**Table of maximum atomic spin moment and lattice parameter a for crystals with the Heusler structure**

Each row gives the maximum atomic spin moment and lattice parameter a of one of 17 crystals with the Heusler structure, as calculated with PBEsol in GPAW.

| crystal | max. spin moment of an atom (μB) | a (Å) |
|---|---|---|
| LaCeMg2 | 0.706 | 7.6970 |
| ZrCo2Sn | 1.030 | 6.2019 |
| MnGaPt2 | 3.592 | 6.1448 |
| FePd2Pt | 3.172 | 6.1302 |
| TiAl2Ru | 0.296 | 6.1230 |
| FePd2Ir | 3.018 | 6.0921 |
| MnCo2Pb | 3.119 | 6.0094 |
| FeCoPd2 | 3.029 | 5.9590 |
| TlFeCo2 | 2.804 | 5.9585 |
| MnAlCu2 | 3.242 | 5.8580 |
| GaFe2Ru | 2.171 | 5.8480 |
| GaCo2Re | 1.312 | 5.8234 |
| TiMnCo2 | 2.891 | 5.7610 |
| CoNi2Rh | 1.863 | 5.6976 |
| MnFe2Ge | 2.471 | 5.6354 |
| VCo2Si | 0.967 | 5.6178 |
| FeCo2Si | 2.667 | 5.5657 |

Lattice parameter a ranges from 5.5657 Å for FeCo2Si to 7.6970 Å for LaCeMg2. No clear link between lattice parameter a and maximum atomic spin moment appears here. Compare GaCo2Re and TiMnCo2: lattice parameter a 5.8234 Å and 5.7610 Å, maximum atomic spin moment 1.312 μB and 2.891 μB. Similar in one, clearly apart in the other.